The table holds the maximum atomic spin moment and maximum gap near the Fermi level of 10 copper-doped crystals. All values are my own calculations with PBEsol, run in VASP 6.6.1.

| crystal | crystal structure | defect | max. spin moment of an atom (μB) | max. gap near the Fermi level (eV) |
|---|---|---|---|---|
| Cs3ZnBr5 | I4/mcm | Cu-doped, cell of 36 atoms | 0.42 | 3.422 |
| ZrO2 | P4_2/nmc | Cu-doped, cell of 24 atoms | 0.32 | 2.991 |
| SrTiO3 | cubic perovskite | Cu-doped, cell of 35 atoms | 0.45 | 1.626 |
| GaN | wurtzite | Cu-doped, cell of 36 atoms | 0.67 | 1.300 |
| ZnGeO3 | R3c | Cu-doped, cell of 40 atoms | 0.61 | 0.569 |
| MgZnO2 | Pmc2_1 | Cu-doped, cell of 32 atoms | 0.59 | 1.141 |
| Mg4ZnO5 | C2/m | Cu-doped, cell of 50 atoms | 0.57 | 1.916 |
| MgAlGaO4 | Imma | Cu-doped, cell of 28 atoms | 0.61 | 2.526 |
| HfO2 | P2_1/c | Cu-doped, cell of 24 atoms | 0.38 | 3.613 |
| MgTiO3 | R-3 | Cu-doped, cell of 40 atoms | 0.60 | 2.071 |

The largest maximum gap near the Fermi level here belongs to Cu-doped HfO2, at 3.613 eV. At the other end is Cu-doped ZnGeO3, with 0.569 eV. Where the maximum atomic spin moment is larger, the maximum gap near the Fermi level tends to be smaller, with some exceptions. Compare Cu-doped MgAlGaO4 with Cu-doped SrTiO3: the first has the larger maximum atomic spin moment (0.61 μB against 0.45 μB) and still the larger maximum gap near the Fermi level (2.526 eV against 1.626 eV).